The table lists the band gaps of 7 crystals of space group I4/m, calculated with vdW-DF-C09 in SIESTA. The crystal structures had been relaxed beforehand with a different method, PBEsol. The mean atomic mass follows from the formula alone and does not come from the calculations.

```
crystal,mean atomic mass (u),band gap (eV)
Sr2YTaO6,54.1,3.818
Sr2TaInO6,56.7,4.143
Sc4AlN5,27.7,0.200
Sr2TaGaO6,52.2,4.103
Sr2RuSnO6,49.1,0.000
Sr2ZrHfO6,54.1,3.838
Zr4HfN5,61.3,0.000
```

The mean band gap is 4.021 eV among the 3 crystals that contain tantalum and 1.010 eV among the others. No consistent trend connects the mean atomic mass with the band gap in this table.